Films with (010) faces: calculated mean nearest-neighbour distance and band gap

The mean nearest-neighbour distance and band gap given below for 15 films with (010) faces come from calculations with r2SCAN in VASP 6.6.1.

```
crystal,crystal structure,film,mean nearest-neighbour distance (Å),band gap (eV)
AlIn2SbAs2(010),Imm2,8.6 Å,2.5968,1.0
NiPtSi2(010),Pmc2_1,17.3 Å,2.3170,0.0
HfGeO4(010),Cmmm,13.3 Å,1.9174,2.0
TaNbAsP(010),Imm2,10.2 Å,2.5227,0.0
HfTiCrN3(010),Imm2,6.5 Å,2.0995,0.0
RuSb2(010),Pnnm,13.3 Å,2.6053,0.0
Ca2GeSn(010),Amm2,9.3 Å,2.8959,0.0
SnPb4S5(010),Immm,8.7 Å,2.8636,1.0
MgCd3O4(010),Amm2,8.6 Å,2.0312,1.1
HfTiSe4(010),P2_1/m,7.7 Å,2.4554,1.0
ZnSiAsP(010),Cc,11.6 Å,2.2965,1.0
Mg3ZnCd2Te6(010),Cm,6.8 Å,2.7169,2.3
AlGa4As5(010),Cm,4.0 Å,2.3884,2.0
ZrWSi2(010),Pmc2_1,5.0 Å,2.4974,0.0
Ga4Sb3As(010),Cm,4.3 Å,2.5112,1.3
```

Ca2GeSn(010) stands out with the largest mean nearest-neighbour distance, 2.8959 Å, whereas the smallest value, 1.9174 Å, is found for HfGeO4(010). Across this set, knowing the band gap of a crystal says little about its mean nearest-neighbour distance.